Calculations with r2SCAN in VASP gave the maximum atomic spin moment, degree of spin polarisation near the Fermi level and density of states near the Fermi level of 14 crystals that contain tin, which the table reports. All calculations start from structures relaxed earlier with PBEsol. The column of mean atomic mass is derived from the formula alone.

```
crystal        structure  max. spin moment of an atom (μB)  mean atomic mass (u)  degree of spin polarisation (%)  DOS within 0.2 eV of the Fermi level (states/eV per atom)
MnCu2Sn             Cmcm                             3.757                  75.2                            26.02                                                      0.400
ZrFe2Sn2          I4/mmm                             2.799                  88.1                            26.04                                                      0.426
Mn3Fe3Sn2          P-6m2                             2.797                  71.2                            30.35                                                      0.694
Mn2Sn           P6_3/mmc                             3.456                  76.2                            36.02                                                      0.482
Mn3Ir3Sn2           P4mm                             3.426                 122.4                            40.45                                                      0.634
Co3Sn2              R-3m                             1.427                  82.8                            44.42                                                      0.652
Sr2IrSnO6         P4/mmm                             0.650                  58.2                            68.71                                                      0.219
HfRuSn2O6         P4/mmm                             1.433                  61.3                            84.78                                                      0.225
BaMn2SnO6         P4/mmm                             3.139                  46.2                            91.45                                                      0.211
ErCuSn      half-Heusler                             2.846                 116.5                            94.60                                                      2.360
ErAuSn      half-Heusler                             2.819                 161.0                            95.64                                                      2.501
RuSnPb2O6           C2/m                             1.419                  73.0                            99.83                                                      0.332
CuSnO3               R-3                             0.660                  46.1                           100.00                                                      0.570
ZrRuSnPbO6          Imm2                             1.444                  61.4                           100.00                                                      0.231
```

In the table, the density of states near the Fermi level of ErAuSn (2.501 states/eV per atom) is the highest, and that of BaMn2SnO6 (0.211 states/eV per atom) the lowest. In most cases, a higher mean atomic mass goes with a higher density of states near the Fermi level. The tendency does not hold for ZrFe2Sn2 compared with Mn3Fe3Sn2. Although the mean atomic mass of ZrFe2Sn2 is higher, at 88.1 u against 71.2 u, its density of states near the Fermi level of 0.426 states/eV per atom is lower than the 0.694 states/eV per atom of Mn3Fe3Sn2. Likewise, RuSnPb2O6 has a higher mean atomic mass than CuSnO3 (73.0 u against 46.1 u) and still shows a lower density of states near the Fermi level (0.332 states/eV per atom against 0.570 states/eV per atom). For the 6 crystals that contain oxygen, the mean density of states near the Fermi level is 0.298 states/eV per atom. The remaining entries average 1.019 states/eV per atom.